This table gives the minimum direct gap, refractive index and lattice parameter b of 9 crystals of space group P2/m. The values come from PBEsol calculations run in VASP.

<table>
<tr><th>crystal</th><th>minimum direct gap (eV)</th><th>long-wavelength refractive index</th><th>b (Å)</th></tr>
<tr><td>TiGe3O8</td><td>1.3</td><td>2.278</td><td>2.89</td></tr>
<tr><td>Sc2AlGa3N6</td><td>1.4</td><td>2.979</td><td>3.05</td></tr>
<tr><td>Ti3GeO8</td><td>1.6</td><td>2.625</td><td>2.92</td></tr>
<tr><td>SiGe2SnO8</td><td>1.7</td><td>2.063</td><td>2.92</td></tr>
<tr><td>Hf2GeSnO8</td><td>1.9</td><td>2.147</td><td>3.13</td></tr>
<tr><td>SiGe3O8</td><td>2.2</td><td>2.031</td><td>2.84</td></tr>
<tr><td>Si3SnO8</td><td>3.0</td><td>1.944</td><td>2.82</td></tr>
<tr><td>Mg4GeSnO8</td><td>3.1</td><td>1.884</td><td>3.00</td></tr>
<tr><td>CaBrCl</td><td>4.7</td><td>1.751</td><td>4.22</td></tr>
</table>

The refractive index mostly falls as the minimum direct gap rises. Crystals with a larger minimum direct gap usually show a lower refractive index. Sc2AlGa3N6 and TiGe3O8 go against this tendency. Sc2AlGa3N6 has the larger minimum direct gap of the two (1.4 eV against 1.3 eV). Yet its refractive index is higher (2.979 against 2.278). The largest value of the refractive index is 2.979, for Sc2AlGa3N6. The smallest is 1.751, for CaBrCl.